Computed band gap and volume per atom for crystals of space group R3m

The table lists the band gap and volume per atom of 8 crystals of space group R3m, calculated with optB88-vdW in VASP. Unlike the other columns, the mean atomic mass is not calculated but taken from the formula.

```
crystal  band gap (eV)  volume per atom (Å³)  mean atomic mass (u)
AlCuS2           0.000                18.938                  38.7
Ti7TaC4          0.000                13.398                  47.0
B2SbAs           0.787                16.304                  54.6
Ga2AsP           0.615                22.183                  61.3
AlCuSe2          0.000                22.484                  62.1
AlInAs2          0.273                26.297                  72.9
AlCuTe2          0.000                28.209                  86.4
MoTe2            0.783                26.339                 117.0
```

- A larger volume per atom mostly goes with a higher mean atomic mass in this table.
- AlCuS2 and Ti7TaC4 are one exception to this tendency: AlCuS2 has the larger volume per atom (18.938 Å³ against 13.398 Å³), yet its mean atomic mass is lower (38.7 u against 47.0 u).
- Of all entries, AlCuTe2 has the largest volume per atom (28.209 Å³) and Ti7TaC4 the smallest volume per atom (13.398 Å³).
- Down the group, AlCuS2 18.938 Å³, AlCuSe2 22.484 Å³, AlCuTe2 28.209 Å³, the volume per atom increases at every step.